Calculated maximum atomic spin moment and maximum gap near the Fermi level for point defects in crystals that contain oxygen

This memo covers 12 point defects in crystals that contain oxygen. For each one the table gives maximum atomic spin moment and maximum gap near the Fermi level, as calculated with PBEsol in Quantum ESPRESSO 7.5.

| crystal | crystal structure | defect | max. spin moment of an atom (μB) | max. gap near the Fermi level (eV) |
|---|---|---|---|---|
| MnWO4 | P2/c | Mo-doped, cell of 24 atoms | 3.866 | 0.23 |
| MgZn2O3 | P3m1 | Cu-doped, cell of 36 atoms | 0.561 | 0.49 |
| Ta3VO10 | P-4 | Ta vacancy (4-fold site), cell of 27 atoms | 1.053 | 0.66 |
| AlGaIn2O6 | Cm | In vacancy (6-fold site), cell of 29 atoms | 0.557 | 1.49 |
| CdTiO3 | R-3 | 8.33% N | 0.523 | 2.01 |
| TiWO5 | Cc | Nb-doped, cell of 28 atoms | 0.189 | 2.02 |
| ZnGa2O4 | spinel | Ga vacancy, cell of 27 atoms | 0.385 | 2.08 |
| Y2TaNbO8 | C2 | far pair of N dopants, cell of 24 atoms | 0.543 | 2.34 |
| TiSiO4 | P2 | Ga-doped, cell of 36 atoms | 0.126 | 3.87 |
| SrWO4 | I4_1/a | Nb-doped, cell of 24 atoms | 0.156 | 4.13 |
| CaSiO3 | P-1 | B-doped, cell of 30 atoms | 0.345 | 4.41 |
| Al2O3 | R-3c | Zn-doped, cell of 40 atoms | 0.131 | 5.42 |

The maximum atomic spin moment is largest for Mo-doped MnWO4, at 3.866 μB, and smallest for Ga-doped TiSiO4, at 0.126 μB. In most cases a larger maximum atomic spin moment goes along with a smaller maximum gap near the Fermi level. Y2TaNbO8 (far pair of N dopants) and Nb-doped TiWO5 are a case where it does not hold. Y2TaNbO8 (far pair of N dopants) has 0.543 μB for maximum atomic spin moment and Nb-doped TiWO5 has 0.189 μB, yet the maximum gap near the Fermi level of Y2TaNbO8 (far pair of N dopants) is larger, at 2.34 eV against 2.02 eV. The same kind of exception shows up for B-doped CaSiO3 and Ga-doped TiSiO4. Although B-doped CaSiO3 has the larger maximum atomic spin moment of the two (0.345 μB vs. 0.126 μB), its maximum gap near the Fermi level of 4.41 eV is larger than the 3.87 eV of Ga-doped TiSiO4. Averaged over the 3 crystals that contain tungsten, the maximum atomic spin moment is 1.404 μB. The others average 0.469 μB.